# Crystals that contain tantalum: density and formation energy

The 11 crystals that contain tantalum in the table below are compared by their density and formation energy, which were computed with VASP 6.6.1 at the PBEsol level. The column for mean atomic mass follows from the formula alone and is therefore not a calculated result.

```
crystal            density (g/cm³)  formation energy (eV/atom)  mean atomic mass (u)
La3TaO7 (C222_1)             7.200                     -3.4653                    65
Li2TaPO6 (R3)                6.020                     -2.4419                    32
ZrTaCl6 (Fm-3m)              3.482                     -1.3243                    61
Ta3NbV2N6 (P321)            10.782                     -1.2831                    68
TaNb2CN2 (C2)               10.396                     -1.0246                    68
ZrTaN (P4/nmm)              10.948                     -0.8802                    95
Hf2Ta2NbC5 (R-3m)           12.662                     -0.8303                    87
ZrTaPC (P4/mmm)              9.138                     -0.5459                    79
HfTaSi2 (Pmmn)              10.597                     -0.4286                   104
Ta5As6 (P6_3/mcm)           11.284                     -0.2351                   123
TaAl2 (P6_222)               7.887                     -0.0515                    78
```

The two ends of the range of formation energy are TaAl2, with the highest formation energy of -0.0515 eV/atom, and La3TaO7, with the lowest formation energy of -3.4653 eV/atom. In most cases, the crystals with a higher mean atomic mass are also the ones whose formation energy is higher, so the two properties tend to rise together. Not all crystals fit this pattern, as the case of ZrTaN and TaAl2 shows: the mean atomic mass of ZrTaN is higher (95 u against 78 u), while its formation energy is lower (-0.8802 eV/atom against -0.0515 eV/atom).

It should be kept in mind that calculations of this kind do not show whether all of these crystals can actually be made, and some of them exist only on paper.